**Table: band gaps of crystals of space group Imma**

For 7 crystals of space group Imma, the table lists band gaps. These are calculated values, obtained with PBE0@PBE in GPAW. Bear in mind that the structures were relaxed with a different method, PBE, before these runs. Unlike the other values, the mean atomic mass does not depend on the calculations, only on the formula.

| crystal | mean atomic mass (u) | band gap (eV) |
|---|---|---|
| MgZnSiO4 | 26 | 5.6 |
| YAlO3 | 33 | 7.0 |
| AlInO3 | 38 | 3.9 |
| Sn2BiSbO7 | 62 | 3.7 |
| Ge2SnN4 | 46 | 2.2 |
| SrPbO3 | 69 | 1.5 |
| CaBi2O4 | 75 | 3.2 |

- The band gap ranges from 1.5 eV for SrPbO3 up to 7.0 eV for YAlO3.
- There is a general tendency for the band gap to be smaller where the mean atomic mass is higher.
- There are exceptions, such as YAlO3 compared with MgZnSiO4. The mean atomic mass is higher for YAlO3, at 33 u rather than 26 u, and yet the band gap is larger, at 7.0 eV rather than 5.6 eV.